### Crystals with the rock-salt structure: lattice parameter a and density

For 15 crystals with the rock-salt structure we calculated the lattice parameter a and density with revPBE in VASP, and the table collects those values. The mean atomic mass column is just worked out from the formula of each crystal. One thing to keep in mind: revPBE volumes usually run slightly large, which pushes the densities slightly low.

\begin{tabular}{lrrr}
\hline
crystal & a (Å) & mean atomic mass (u) & density (g/cm³) \\
\hline
LiCl & 5.25 & 21.20 & 1.9 \\
MgS & 5.26 & 28.18 & 2.6 \\
AlCl & 6.19 & 31.22 & 1.8 \\
ScS & 5.26 & 38.51 & 3.5 \\
LiBr & 5.62 & 43.42 & 3.2 \\
BaS & 6.52 & 84.70 & 4.1 \\
HfC & 4.67 & 95.25 & 12.5 \\
CdSe & 5.80 & 95.69 & 6.5 \\
SnAs & 5.84 & 96.82 & 6.4 \\
SnSe & 6.11 & 98.84 & 5.8 \\
PbS & 6.06 & 119.63 & 7.1 \\
TlCl & 6.70 & 119.91 & 5.3 \\
LaTe & 6.53 & 133.25 & 6.4 \\
InHg & 6.26 & 157.70 & 8.5 \\
PbTe & 6.63 & 167.40 & 7.6 \\
\hline
\end{tabular}

The lattice parameter a spans from 4.67 Å for HfC up to 6.70 Å for TlCl. If you sort by mean atomic mass, you'll see that the lattice parameter a mostly goes up along with it, so a higher mean atomic mass tends to come with a larger lattice parameter a.

Not every crystal fits, though. HfC has a mean atomic mass of 95.25 u against 31.22 u for AlCl, but its lattice parameter a, at 4.67 Å, is smaller than the 6.19 Å of AlCl. We can write down one more exception with PbS and BaS. The mean atomic mass is higher for PbS, 119.63 u compared with 84.70 u for BaS. For lattice parameter a, though, the value of PbS, 6.06 Å, is smaller than the value of BaS, 6.52 Å. So two crystals can match in mean atomic mass and still differ in lattice parameter a: HfC and CdSe have 95.25 u and 95.69 u, but 4.67 Å and 5.80 Å.